Below are 8 films with (110) faces, each with its minimum direct gap, ionisation energy and electron affinity as calculated with PBE in SIESTA 5.4.2. Before these calculations, the structures had been relaxed with PBEsol.

| crystal | crystal structure | film | minimum direct gap (eV) | ionisation energy (eV) | electron affinity (eV) |
|---|---|---|---|---|---|
| SiGeO4(110) | I4_1md | 8.6 Å | 2.8 | 8.35 | 5.5 |
| TiO2(110) | C2/m | 10.7 Å | 2.8 | 7.20 | 4.4 |
| Cs2PdF6(110) | Fm-3m | 9.5 Å | 2.0 | 7.08 | 5.1 |
| GaN(110) | zinc blende | 7.9 Å | 1.8 | 5.60 | 4.0 |
| SiGe(110) | zinc blende | 5.9 Å, H-capped | 1.6 | 4.67 | 3.0 |
| Cs2NiF6(110) | Fm-3m | 12.5 Å | 1.4 | 7.17 | 5.8 |
| AlP(110) | – | 10 Å, P at the surface | 1.3 | 5.56 | 4.6 |
| GaSb(110) | zinc blende | 10.8 Å | 0.9 | 4.35 | 3.8 |

The ionisation energy ranges from 4.35 eV for GaSb(110) up to 8.35 eV for SiGeO4(110). Crystals with a larger minimum direct gap mostly have a higher ionisation energy too. Compare GaN(110) and Cs2NiF6(110). The minimum direct gap of GaN(110) is larger, 1.8 eV against 1.4 eV, but its ionisation energy is lower: 5.60 eV against 7.17 eV.